### Transverse speed of sound, Poisson's ratio and volume per atom of crystals that contain oxygen

Here we have 13 crystals that contain oxygen, and the table gives their transverse speed of sound, Poisson's ratio and volume per atom as we calculate them with PBE+D3(BJ) in CP2K.

```
crystal            transverse speed of sound (km/s)  Poisson's ratio  volume per atom (Å³)
Cu2O (Pn-3m)                                   0.92            0.479                13.021
MgSnO3 (R-3)                                   3.76            0.267                11.736
KBiO2 (R-3m)                                   2.47            0.263                17.705
GaInO3 (P6_3/mmc)                              3.35            0.317                11.955
BPO4 (I-4)                                     4.83            0.135                10.491
ZnO (wurtzite)                                 2.67            0.366                12.162
Bi2TeO2 (I4/mmm)                               2.05            0.281                20.434
Al2GaInO6 (R3)                                 4.37            0.267                 9.870
RbKSn2O3 (R-3m)                                2.10            0.239                22.676
ZnSnO3 (R32)                                   2.85            0.342                11.847
BaCdO2 (P4/mmm)                                2.52            0.289                18.124
CdO (rock salt)                                2.44            0.341                13.383
Bi2SeO2 (I4/mmm)                               1.94            0.315                18.907
```

The transverse speed of sound runs from 0.92 km/s for Cu2O up to 4.83 km/s for BPO4. When the transverse speed of sound goes up, the volume per atom mostly goes down. One exception shows up with RbKSn2O3 and Cu2O: RbKSn2O3 has the higher transverse speed of sound (2.10 km/s against 0.92 km/s), and still its volume per atom is larger, 22.676 Å³ against 13.021 Å³. BaCdO2 and CdO break the pattern too: BaCdO2 has the higher transverse speed of sound (2.52 km/s against 2.44 km/s), yet its volume per atom is larger, 18.124 Å³ against 13.383 Å³.